For 6 films with (10-10) faces that contain chlorine I computed the surface energy and band gap using PBE as implemented in VASP 6.6.1. The values are collected below.

```
crystal         crystal structure    film  surface energy (J/m²)  band gap (eV)
Cs2BrCl(10-10)               R-3m   7.4 Å                   0.18           3.62
LiCl(10-10)              wurtzite   3.4 Å                   0.14           6.00
LaCl3(10-10)               P6_3/m  13.2 Å                   0.11           3.68
Na2BrCl(10-10)               R-3m  10.8 Å                   0.41           2.91
Na3ICl2(10-10)              P-3m1  11.0 Å                   0.35           3.13
CuCl(10-10)              wurtzite  10.0 Å                  −0.12           1.28
```

The band gap and the surface energy appear unrelated here. The band gap ranges from 1.28 eV for CuCl(10-10) to 6.00 eV for LiCl(10-10).